# Calculated maximum atomic spin moment and substitution energy for point defects in crystals that contain carbon

The table lists the maximum atomic spin moment and substitution energy of 8 point defects in crystals that contain carbon, calculated with PBEsol in VASP.

```
crystal,crystal structure,defect,max. spin moment of an atom (μB),substitution energy (eV)
C,–,"F-doped, sheet, cell of 32 atoms",0.107,4.580
TiSiC2,R3m,"B-doped, cell of 28 atoms",0.215,2.326
ZnCN2,I-42d,"Se-doped, cell of 32 atoms",0.246,2.672
In2CS,P3m1,"Ti-doped, +1% biaxial strain in the (0001) plane, cell of 36 atoms",0.607,-0.960
Mn3SnC,Pm-3m,"N-doped, cell of 35 atoms",1.028,-1.008
HfNb3C4,R-3m,"Cr-doped, cell of 32 atoms",1.633,2.166
Ca3VAs2C,P-6m2,"Lu-doped, cell of 28 atoms",1.689,-1.768
VSiC2,R3m,"Fe-doped, cell of 28 atoms",1.783,1.061
```

Crystals with a higher substitution energy mostly have a smaller maximum atomic spin moment. Cr-doped HfNb3C4 goes against this: its substitution energy is higher than that of Ti-doped In2CS (2.166 eV against -0.960 eV), yet its maximum atomic spin moment is larger (1.633 μB against 0.607 μB). F-doped C tops the table in substitution energy with 4.580 eV, while Lu-doped Ca3VAs2C is at the bottom with -1.768 eV.

The energies given are for neutral defects whose atoms are exchanged with the pure elements.